For this table we calculated the Debye temperature and elastic constant C33 of 10 crystals that contain titanium, using PET-OMAD-S as implemented in UPET. Mean atomic masses are taken from the formulas and are not part of the calculated output.

| crystal | structure | elastic Debye temperature (K) | C33 (GPa) | mean atomic mass (u) |
|---|---|---|---|---|
| MgTiSe3 | R-3 | 278.1 | 93.55 | 62 |
| TiAlW2 | P4/mmm | 298.1 | 348.72 | 111 |
| YTi2S4I | P4/mmm | 312.3 | 79.64 | 55 |
| HfTi2SiC4 | P3m1 | 389.7 | 187.12 | 44 |
| TiAl2Ag | P4/mmm | 406.9 | 132.68 | 52 |
| Ti2Nb4C3 | P-3m1 | 430.3 | 292.08 | 56 |
| Hf3TiCN3 | P4mm | 549.9 | 532.96 | 80 |
| HfTiNb2C2N2 | P3m1 | 576.0 | 527.98 | 58 |
| HfTiNbC3 | I4mm | 643.1 | 561.71 | 59 |
| HfTi2C2N | P-3m1 | 695.3 | 450.24 | 52 |

Looking at Debye temperature and elastic constant C33 side by side, most crystals with a higher Debye temperature also show a higher elastic constant C33. An example that goes the other way: the Debye temperature of TiAl2Ag (406.9 K) is higher than that of TiAlW2 (298.1 K), and still TiAl2Ag has a lower elastic constant C33, 132.68 GPa compared with 348.72 GPa. The mean elastic constant C33 is 452.00 GPa for the 5 crystals that contain hafnium and 189.33 GPa for all the others.